## Volumes per atom for a set of crystals that contain tungsten

We calculated the volumes per atom of 10 crystals that contain tungsten with MS2 in GPAW and give the results in the table. Unlike the other columns, the mean atomic mass comes from the formula, not from the calculations.

```
crystal,mean atomic mass (u),volume per atom (Å³)
Re2W (I4/mmm),185,14.95
TaW (R-3m),182,16.96
W2Si (P-31m),132,17.46
WMo2 (I4/mmm),125,15.53
VW (CsCl type),117,14.30
WC (NiAs type),98,10.36
TaWCN (Pmm2),98,10.51
WSi2 (I4/mmm),80,13.42
TiTaCo9W (P4mm),79,11.29
NiWSi4 (C2/m),59,14.11
```

Sorting by mean atomic mass roughly sorts by volume per atom as well, in the same direction. One case against the tendency: WC has a mean atomic mass of 98 u and NiWSi4 one of 59 u, but the volume per atom of WC (10.36 Å³) is smaller than that of NiWSi4 (14.11 Å³). The largest volume per atom in the set belongs to W2Si at 17.46 Å³, the smallest to WC at 10.36 Å³.